Crystals that contain sulfur: volume per atom and bulk modulus

This table brings together 19 crystals that contain sulfur and reports their volume per atom and bulk modulus, which we compute with SevenNet-l3i5 in SevenNet 0.13.0.

```json
[
  {"crystal": "TiZnCS (R3m)", "volume per atom (Å³)": 17.53, "bulk modulus (GPa)": 54.45},
  {"crystal": "Li4TiS3O (Cmc2_1)", "volume per atom (Å³)": 16.94, "bulk modulus (GPa)": 38.04},
  {"crystal": "Eu3Te2S (P-3m1)", "volume per atom (Å³)": 32.19, "bulk modulus (GPa)": 30.20},
  {"crystal": "Mg2Sn2SeS3 (Cm)", "volume per atom (Å³)": 22.68, "bulk modulus (GPa)": 32.21},
  {"crystal": "Zn7HgS8 (Pm)", "volume per atom (Å³)": 21.05, "bulk modulus (GPa)": 64.91},
  {"crystal": "Ba2Fe4Se3S3 (Amm2)", "volume per atom (Å³)": 21.51, "bulk modulus (GPa)": 44.84},
  {"crystal": "Ta2Nb4S15 (Cm)", "volume per atom (Å³)": 23.28, "bulk modulus (GPa)": 36.71},
  {"crystal": "Cu2SnS3 (Cm)", "volume per atom (Å³)": 20.65, "bulk modulus (GPa)": 65.47},
  {"crystal": "Sn4Se5S3 (Cm)", "volume per atom (Å³)": 27.02, "bulk modulus (GPa)": 29.83},
  {"crystal": "CdAg2SnS4 (Ama2)", "volume per atom (Å³)": 25.40, "bulk modulus (GPa)": 49.88},
  {"crystal": "RbLaZr2S6 (P4/mmm)", "volume per atom (Å³)": 25.17, "bulk modulus (GPa)": 75.77},
  {"crystal": "Ba4NbSbS8 (C2/m)", "volume per atom (Å³)": 28.56, "bulk modulus (GPa)": 41.21},
  {"crystal": "CuAgGeS3 (Cm)", "volume per atom (Å³)": 20.75, "bulk modulus (GPa)": 62.09},
  {"crystal": "Ca2Zr2SO5 (Pmn2_1)", "volume per atom (Å³)": 14.89, "bulk modulus (GPa)": 114.72},
  {"crystal": "MgCdS2O8 (Amm2)", "volume per atom (Å³)": 12.53, "bulk modulus (GPa)": 58.18},
  {"crystal": "Nb2S5 (C2/m)", "volume per atom (Å³)": 30.37, "bulk modulus (GPa)": 20.92},
  {"crystal": "MnCrS2 (P4/mmm)", "volume per atom (Å³)": 16.15, "bulk modulus (GPa)": 75.51},
  {"crystal": "LiInSeS (I2_12_12_1)", "volume per atom (Å³)": 25.24, "bulk modulus (GPa)": 32.07},
  {"crystal": "La2HSeSF (P-6m2)", "volume per atom (Å³)": 19.84, "bulk modulus (GPa)": 75.49}
]
```

- Ca2Zr2SO5 has the highest bulk modulus in the table, 114.72 GPa, and Nb2S5 the lowest, 20.92 GPa.
- On the whole, the bulk modulus falls as the volume per atom rises: where the volume per atom is larger, the bulk modulus is mostly lower.
- RbLaZr2S6 and Li4TiS3O run against this trend: RbLaZr2S6 has the larger volume per atom (25.17 Å³ against 16.94 Å³), yet its bulk modulus is higher, 75.77 GPa against 38.04 GPa.
- RbLaZr2S6 and LiInSeS have nearly the same volume per atom, 25.17 Å³ and 25.24 Å³, but their bulk modulus differs clearly: 75.77 GPa against 32.07 GPa.
- Of the crystals in the table, 3 contain niobium. Their mean bulk modulus is 32.95 GPa, against 56.48 GPa for the remainder.